The table below lists the Grüneisen parameter, elastic constant C44 and volume per atom of 13 crystals of two elements. All values were calculated with PET-OMAD-S in UPET.

| crystal | structure | Grüneisen parameter at 300 K | C44 (GPa) | volume per atom (Å³) |
|---|---|---|---|---|
| MgTe | R3m | 0.15 | 9.6 | 33.3 |
| CdS | zinc blende | 0.41 | 24.6 | 24.7 |
| Li3As | P6_3/mmc | 1.12 | 20.0 | 15.7 |
| WC | WC type | 1.43 | 271.4 | 10.3 |
| NbMo2 | I4/mmm | 1.49 | 64.4 | 16.0 |
| TaAs | I4_1md | 1.57 | 89.4 | 17.1 |
| KBr | rock salt | 1.64 | 4.9 | 35.1 |
| Hg2Pd | P4/mmm | 1.69 | 32.7 | 21.6 |
| GaMo3 | Pm-3n | 1.73 | 102.1 | 14.8 |
| CaPd5 | P6/mmm | 1.81 | 58.7 | 17.5 |
| IrSn2 | fluorite | 1.84 | 31.4 | 21.2 |
| CaPd2 | cubic Laves | 1.87 | 50.4 | 18.3 |
| HfAu2 | I4/mmm | 2.43 | 62.1 | 17.9 |

Broadly speaking, the elastic constant C44 decreases as the volume per atom increases in this set, so that a larger volume per atom generally means a lower elastic constant C44. Not every crystal fits this picture. For CaPd2 the volume per atom is 18.3 Å³, which is larger than the 15.7 Å³ of Li3As, but for Li3As the elastic constant C44 is 20.0 GPa, and that of CaPd2, 50.4 GPa, is higher. Of the crystals in the table, KBr has the largest volume per atom, 35.1 Å³, and WC has the smallest, 10.3 Å³.